This table reports calculated change in volume per atom and distance to the site's neighbours for 16 point defects in crystals that contain silicon. All values come from MACE-MPA-0+D3(BJ) calculations performed in MACE.

```
crystal    crystal structure                      defect  change in volume (%)  mean distance to neighbours (Å)
LuScSi2O7                 C2   N-doped, cell of 33 atoms                  0.73                           1.6657
Si2GeO6                   C2                     16.7% N                  1.60                           1.7349
Si2GeN4                   Pm                     6.25% C                  1.11                           1.8019
Si3Ge3N8                  C2   C-doped, cell of 28 atoms                  0.91                           1.8389
Si3N4                  I-43d  Ge-doped, cell of 28 atoms                  1.49                           1.8397
TiSiO4                 F-43m                      25% Ta                  1.62                           1.8568
Si3SnO8                 Cmmm  Ge-doped, cell of 24 atoms                  2.22                           1.9017
ZnSiO3                   R-3  Fe-doped, cell of 40 atoms                  1.75                           1.9364
Ge2SiN4                I-42d  Sb-doped, cell of 28 atoms                  3.26                           2.0144
Bi2SiO5               Cmc2_1  Ge-doped, cell of 32 atoms                  0.80                           2.1454
TiSiC2                  P3m1                    11.1% Bi                  3.15                           2.2307
Si4SnC5                  R3m  As-doped, cell of 30 atoms                  5.09                           2.2622
Zr2TiSiO8              I-4m2  La-doped, cell of 36 atoms                  4.15                           2.4144
ZnSiP2                 I-42d                      25% Sn                  4.61                           2.4873
Sr6SiGeO2               Imm2                       25% N                  1.83                           2.5225
Co2SiGe                 P2_1                    12.5% Sb                  2.39                           2.6633
```

Co2SiGe with 12.5% Sb shows the largest distance to the site's neighbours in the set, 2.6633 Å, while the smallest distance to the site's neighbours, 1.6657 Å, is found for N-doped LuScSi2O7. The data suggest a general tendency: where the change in volume per atom is larger, the distance to the site's neighbours is usually larger too.

One departure from the trend concerns Si2GeO6 with 16.7% N and Ge-doped Bi2SiO5. With 1.60 % against 0.80 %, Si2GeO6 with 16.7% N has the larger change in volume per atom, but its distance to the site's neighbours (1.7349 Å) is smaller than that of Ge-doped Bi2SiO5 (2.1454 Å). The comparison of Sb-doped Ge2SiN4 with Sr6SiGeO2 with 25% N gives a further exception. With 3.26 %, the change in volume per atom of Sb-doped Ge2SiN4 is larger than the 1.83 % of Sr6SiGeO2 with 25% N, whereas the distance to the site's neighbours of Sb-doped Ge2SiN4, at 2.0144 Å, is smaller than that of Sr6SiGeO2 with 25% N, at 2.5225 Å. Averaged over the 4 crystals that contain nitrogen, the distance to the site's neighbours is 1.8737 Å. The remaining crystals average 2.1518 Å.